The table below lists the ionisation energy, mean nearest-neighbour distance and electron affinity of 15 films with (010) faces, all of which I calculated with PBEsol in the unnamed plane-wave code.

| crystal | crystal structure | film | ionisation energy (eV) | mean nearest-neighbour distance (Å) | electron affinity (eV) |
|---|---|---|---|---|---|
| AlGaO3(010) | Cc | 8.4 Å | 7.170 | 1.73 | 4.09 |
| CsCN(010) | Amm2 | 17.2 Å | 5.703 | 1.86 | 1.59 |
| MgSc2GeO6(010) | P2_1/c | 5.3 Å | 6.342 | 1.89 | 2.95 |
| Ta2O5(010) | Pmmn | 19.5 Å | 5.639 | 1.92 | 4.63 |
| Zn2SeS(010) | Cm | 3.9 Å | 5.925 | 2.27 | 3.29 |
| AlGaIn2P4(010) | Cm | 4.0 Å | 5.602 | 2.35 | 3.76 |
| ZnCd2Hg2S5(010) | Cm | 4.1 Å | 5.786 | 2.37 | 4.03 |
| AlGaInP3(010) | Imm2 | 7.9 Å | 5.387 | 2.37 | 4.25 |
| GaInAsP(010) | Cm | 4.1 Å | 5.304 | 2.38 | 3.68 |
| Al4GaAs5(010) | Cm | 4.0 Å | 5.576 | 2.39 | 3.80 |
| RuAs2(010) | Pnnm | 15.4 Å | 5.018 | 2.41 | 4.84 |
| Ag2SiTe3(010) | Cmc2_1 | 3.8 Å | 5.060 | 2.52 | 3.90 |
| Hg3SeS2(010) | Cm | 19.0 Å | 5.360 | 2.53 | 5.25 |
| Sc2TeS2(010) | Immm | 10.1 Å | 5.479 | 2.55 | 4.34 |
| InTlI2(010) | – | 12 Å, Tl at the surface | 4.180 | 3.23 | 2.90 |

At the top of the range for mean nearest-neighbour distance is InTlI2(010) with 3.23 Å, and at the bottom is AlGaO3(010) with 1.73 Å. The ionisation energy and the mean nearest-neighbour distance mostly move in opposite directions: when the ionisation energy is higher, the mean nearest-neighbour distance is usually smaller. For Sc2TeS2(010) and GaInAsP(010), the relation is reversed. The ionisation energy of Sc2TeS2(010) is higher (5.479 eV against 5.304 eV), but its mean nearest-neighbour distance is larger (2.55 Å against 2.38 Å). The comparison of Zn2SeS(010) with CsCN(010) breaks the tendency too: Zn2SeS(010) has a higher ionisation energy, 5.925 eV rather than 5.703 eV, but a mean nearest-neighbour distance that is larger, 2.27 Å rather than 1.86 Å.